Density and volume per atom of crystals of space group P6_3/mmc

For 18 crystals of space group P6_3/mmc, I calculated density and volume per atom with PBE in the unnamed code, and the table collects them. Mean atomic masses are taken from the formulas rather than calculated.

```
crystal  mean atomic mass (u)  density (g/cm³)  volume per atom (Å³)
Ta3F                      140             13.6                 17.09
Hf3N                      137             13.0                 17.60
HfBO                       68              6.6                 17.30
Mg5O                       23              2.1                 18.29
Lu                        175             10.0                 28.97
CaGaI3                     98              4.3                 37.90
GaW                       127             10.1                 20.75
AlTlP                      87              6.7                 21.61
GaBiSe3                   103              7.0                 24.54
TaN                        97             15.0                 10.81
Sn3H                       89              6.5                 22.73
Cl                         35              2.5                 23.25
Ge2H                       49              5.1                 15.84
TiW4                      157             15.7                 16.56
Ti2W3                     129             12.9                 16.63
Ti3W2                     102             10.2                 16.72
Be2Se                      32              3.9                 13.93
CsPbSe3                   115              5.9                 32.31
```

In general, a higher mean atomic mass comes with a higher density in this table. Compare Lu with TaN: Lu has the higher mean atomic mass, 175 u against 97 u, while its density of 10.0 g/cm³ is lower than the 15.0 g/cm³ of TaN. It may look odd that Lu is less dense than TaN when its atoms are heavier. The explanation is the room they take up, 28.97 Å³ per atom against 10.81 Å³, and density is the mass divided by exactly that volume. Of all entries, TiW4 shows the highest density, 15.7 g/cm³, and Mg5O the lowest, 2.1 g/cm³.